# Bulk modulus, shear modulus and lattice parameter a of crystals of space group R3 that contain sulfur

Below, the bulk modulus, shear modulus and lattice parameter a of 7 crystals of space group R3 that contain sulfur are shown. These values were obtained from Stillinger-Weber calculations in LAMMPS 22 Jul 2025.

\begin{tabular}{lrrr}
\hline
crystal & bulk modulus (GPa) & shear modulus (GPa) & a (Å) \\
\hline
Zn3TeS2 & 92.2 & 35.44 & 6.9711 \\
Cd6TeSeS4 & 56.3 & 34.62 & 7.3190 \\
Zn5CdSe4S2 & 77.1 & 34.26 & 6.9157 \\
ZnCd5Se4S2 & 58.3 & 33.97 & 7.2394 \\
Cd6Se5S & 54.7 & 32.77 & 7.3659 \\
Hg3SeS2 & 62.3 & 22.24 & 7.2624 \\
Hg6Se5S & 54.1 & 19.62 & 7.4033 \\
\hline
\end{tabular}

Of all entries, the bulk modulus of Zn3TeS2 is highest (92.2 GPa). That of Hg6Se5S is lowest (54.1 GPa). Crystals with a larger lattice parameter a mostly have a lower bulk modulus. This is a tendency, not a strict rule. Against this tendency, the bulk modulus of Zn3TeS2 (92.2 GPa) is higher than that of Zn5CdSe4S2 (77.1 GPa), although Zn3TeS2 has a larger lattice parameter a (6.9711 Å against 6.9157 Å).

Whether each of these crystals can actually be made is not shown by such calculations. Some are known only on paper.